### Maximum shift of a host atom and defect formation energy across boron vacancies

We calculate the maximum shift of a host atom and defect formation energy of 11 boron vacancies with PBE, using Quantum ESPRESSO 7.5, and collect the results below.

```
crystal     crystal structure                                                                              defect  max. shift of a host atom (Å)  defect formation energy (eV)
BAs               zinc blende                                                         B vacancy, cell of 31 atoms                          0.012                         2.380
Mo3B2                  P4/mbm                                                         B vacancy, cell of 29 atoms                          0.047                         1.439
Co23B6                  Fm-3m                                                         B vacancy, cell of 28 atoms                          0.057                         1.014
Fe2Co21B6               Fm-3m                                                         B vacancy, cell of 28 atoms                          0.060                         1.816
BN                          –                                                  B vacancy, sheet, cell of 31 atoms                          0.075                         7.443
Ta3B2                  P4/mbm                                                         B vacancy, cell of 29 atoms                          0.105                         3.323
B13C2                    R-3m                                           B vacancy (next to 2 C), cell of 29 atoms                          0.131                         0.704
Ti3NbB4                    Pm  B vacancy (site 1 of 4), −2.4% biaxial strain in the (010) plane, cell of 31 atoms                          0.173                         2.991
B2PN                      R3m                                           B vacancy (next to 1 N), cell of 27 atoms                          0.219                         1.075
YB2                    P6/mmm                 B vacancy, −1% biaxial strain in the (0001) plane, cell of 35 atoms                          0.295                         1.504
K3Nb3B2O12              P-62m                                                         B vacancy, cell of 39 atoms                          0.434                        10.354
```

The B vacancy in K3Nb3B2O12 has the largest maximum shift of a host atom in the table, at 0.434 Å, and the B vacancy in BAs the smallest, at 0.012 Å. These results do not tie the maximum shift of a host atom to the defect formation energy in any consistent way.